# Lattice parameter c and lattice parameter b of crystals of space group Fmm2 that contain nickel: calculated values

Listed below are 8 crystals of space group Fmm2 that contain nickel with their lattice parameter c and lattice parameter b. These are calculated values, obtained with r2SCAN in VASP.

```
crystal       c (Å)  b (Å)
Al3NiCu2      8.415   8.22
Al3Ni2Pt      8.165   8.28
Ni3IrRu4      9.209   8.31
TaNbV2Ni12    8.853  10.02
CoNi12PdPt2   8.768  10.12
Ti2AlNiCu12   8.909  10.25
Fe3Ni4Ir2    10.933  10.84
NiAg10PdSn4  10.502  11.65
```

There is a general tendency for the lattice parameter b to be larger where the lattice parameter c is larger. This does not hold for Ni3IrRu4 and CoNi12PdPt2. The lattice parameter c of Ni3IrRu4 is larger, at 9.209 Å against 8.768 Å, but its lattice parameter b is smaller, at 8.31 Å against 10.12 Å.

The mean lattice parameter c is 8.496 Å for the 3 crystals that contain aluminium, against 9.653 Å for the rest. The largest lattice parameter c belongs to Fe3Ni4Ir2 (10.933 Å), and the smallest lattice parameter c to Al3Ni2Pt (8.165 Å).